## Mean nearest-neighbour distance and band gap for a set of crystals that contain selenium

What follows is a table of 13 crystals that contain selenium with their mean nearest-neighbour distance and band gap, each value calculated with PBEsol in ABINIT.

| crystal | structure | mean nearest-neighbour distance (Å) | band gap (eV) |
|---|---|---|---|
| Al2CdSe4 | I-4 | 2.44 | 2.02 |
| Zr3HfSe8 | P-43m | 2.66 | 0.43 |
| In2TeSe | P4/mmm | 3.14 | 0.00 |
| In3AuAs2Se2 | P-4m2 | 2.61 | 0.00 |
| SnSe | NiAs type | 3.00 | 0.00 |
| TiSe2 | I-42d | 2.39 | 1.01 |
| Zn5Se4S | R3m | 2.40 | 1.27 |
| Bi2SeO2 | I4/mmm | 2.51 | 0.43 |
| Cs2Se3 | Cmc2_1 | 2.85 | 0.68 |
| Pb2SeS | R-3m | 2.98 | 0.18 |
| PbSe | zinc blende | 2.94 | 0.47 |
| InSe | rock salt | 2.90 | 0.00 |
| LaSe | rock salt | 3.01 | 0.00 |

The mean nearest-neighbour distance and the band gap broadly run against each other here, so that a larger mean nearest-neighbour distance usually comes with a smaller band gap. An example that does not follow the pattern is PbSe, whose mean nearest-neighbour distance of 2.94 Å exceeds the 2.61 Å of In3AuAs2Se2, while the band gap of PbSe (0.47 eV) is larger than that of In3AuAs2Se2 (0.00 eV). Cs2Se3 is likewise out of line when set next to Bi2SeO2. It has the larger mean nearest-neighbour distance of the two (2.85 Å, against 2.51 Å for Bi2SeO2), while its band gap of 0.68 eV is larger than the 0.43 eV found for Bi2SeO2. The mean band gap is 0.00 eV for the 3 crystals that contain indium and 0.65 eV for all the others.